### Band gap, mean nearest-neighbour distance and surface energy of films with (11-20) faces that contain tellurium from calculation

The following table reports calculated band gap, mean nearest-neighbour distance and surface energy for 15 films with (11-20) faces that contain tellurium, obtained with r2SCAN in VASP.

```
crystal            crystal structure    film  band gap (eV)  mean nearest-neighbour distance (Å)  surface energy (J/m²)
InBiTe2(11-20)                  R-3m   6.7 Å          0.000                               3.1044                  0.405
Sn2TeSe(11-20)                  R-3m   6.5 Å          0.000                               2.9454                  0.464
PdTeSe(11-20)                   P3m1   7.8 Å          0.000                               2.5780                  0.684
SnPb4Te3S2(11-20)               R-3m   6.6 Å          0.000                               2.8751                  0.452
NiTeSe(11-20)                   P3m1   7.5 Å          0.000                               2.3729                  0.639
ZnCuTe2(11-20)                  P3m1   8.3 Å          0.000                               2.5314                  0.362
ScCuTe2(11-20)                  P3m1   6.4 Å          0.715                               2.6352                  0.531
GaInTe2(11-20)                  R-3m   4.3 Å          0.802                               2.8721                  0.153
Ge2TeSe(11-20)                   R3m   8.2 Å          1.023                               2.6264                  0.252
Cd2HgTeS2(11-20)                P3m1   8.6 Å          1.495                               2.5544                  0.241
Cd2TeS(11-20)                    R3m   6.5 Å          1.902                               2.5729                  0.309
CdTe(11-20)                 wurtzite  11.5 Å          1.916                               2.7983                  0.239
MgZnCd3Te5(11-20)                R3m   9.0 Å          2.110                               2.7270                  0.276
ZnCdHgTe3(11-20)                P3m1   4.5 Å          2.119                               2.6722                  0.180
Zn2TeSe(11-20)                   R3m   8.3 Å          2.214                               2.4581                  0.308
```

A larger band gap is, for most of the crystals, accompanied by a lower surface energy. Comparing Zn2TeSe(11-20) and GaInTe2(11-20) shows a deviation from this behaviour, since Zn2TeSe(11-20) combines a larger band gap (2.214 eV against 0.802 eV) with a surface energy that is higher (0.308 J/m² against 0.153 J/m²).